### Maximum shift of a host atom and outward shift of the neighbours across a set of point defects in crystals that contain gallium

For 9 point defects in crystals that contain gallium, we calculated the maximum shift of a host atom and outward shift of the neighbours with r2SCAN, running the unnamed code. Here is what came out.

```
crystal,crystal structure,defect,max. shift of a host atom (Å),mean outward shift of neighbours (Å)
Mg2Al3GaO8,Cm,"Al vacancy (4-fold site), cell of 55 atoms",0.3,0.3
Ga6SbAsP4,C222,"P-on-Ga antisite (next to 4 P), cell of 48 atoms",0.1,0.1
Ba2NbGaO6,P4/mmm,"Ba vacancy, cell of 29 atoms",0.1,0.0
Li3AlGa2O6,Cm,"O vacancy (site 3 of 4), cell of 35 atoms",0.2,0.0
GaInSb2,R3m,"Ga-on-In antisite (site 2 of 2), cell of 32 atoms",0.2,-0.1
GaAlAs2,P3m1,"As vacancy (site 5 of 6), cell of 47 atoms",0.4,-0.2
Ga6Sb3As2P,Cm,"Ga vacancy (site 6 of 6), cell of 23 atoms",0.5,-0.2
AlGaInSb3,Cm,"Sb vacancy (next to 1 Al, 1 Ga and 2 In), cell of 35 atoms",0.7,-0.2
Ga2In2AsN3,R3m,"N vacancy (next to 1 Ga), cell of 31 atoms",0.4,-0.4
```

At the top end of the outward shift of the neighbours column is the Al vacancy in Mg2Al3GaO8 (0.3 Å), and at the bottom end is the N vacancy in Ga2In2AsN3 (-0.4 Å). Where the outward shift of the neighbours is larger, the maximum shift of a host atom is usually smaller. Compare the Al vacancy in Mg2Al3GaO8 with the Ba vacancy in Ba2NbGaO6. The outward shift of the neighbours is larger for the Al vacancy in Mg2Al3GaO8 (0.3 Å against 0.0 Å), but the maximum shift of a host atom of the Al vacancy in Mg2Al3GaO8 is larger (0.3 Å against 0.1 Å). A further exception is the Sb vacancy in AlGaInSb3 compared with the N vacancy in Ga2In2AsN3. Although the outward shift of the neighbours of the Sb vacancy in AlGaInSb3 is larger (-0.2 Å versus -0.4 Å), its maximum shift of a host atom is larger (0.7 Å versus 0.4 Å). Averaged over the 3 crystals that contain oxygen, the outward shift of the neighbours is 0.1 Å. The other crystals average -0.2 Å.